All values below are calculated results, not measurements: density and maximum zone-centre phonon frequency without LO shift of 18 crystals of space group Fd-3m, obtained with PBEsol using VASP 6.6.1.

\begin{tabular}{lrr}
\hline
crystal & density (g/cm³) & max. phonon at Γ, no LO shift (cm⁻¹) \\
\hline
Al3S4 & 2.78 & 397 \\
ZnCd & 8.12 & 121 \\
PbS2 & 5.86 & 270 \\
Si3N4 & 4.01 & 953 \\
Y2Hf2O7 & 7.67 & 797 \\
ZnAu & 13.92 & 144 \\
VW & 13.58 & 292 \\
CsAlO2 & 4.76 & 901 \\
HfTe2 & 8.13 & 171 \\
V2Si2O7 & 4.75 & 915 \\
CdCu & 9.34 & 170 \\
AlAu & 11.07 & 213 \\
CO2 & 2.32 & 1377 \\
GeO2 & 2.78 & 1084 \\
AlIn & 5.46 & 146 \\
SiO2 & 1.94 & 1189 \\
NbW & 13.99 & 255 \\
AlCd & 5.86 & 164 \\
\hline
\end{tabular}

As density goes up, maximum zone-centre phonon frequency without LO shift mostly goes down: entries with a higher density usually show a lower maximum zone-centre phonon frequency without LO shift. The tendency breaks for VW and AlIn. Although the density of VW (13.58 g/cm³) is higher than that of AlIn (5.46 g/cm³), the maximum zone-centre phonon frequency without LO shift of VW (292 cm⁻¹) is higher than that of AlIn (146 cm⁻¹). The substitution series CO2 2.32 g/cm³, SiO2 1.94 g/cm³, GeO2 2.78 g/cm³ shows no steady direction in density.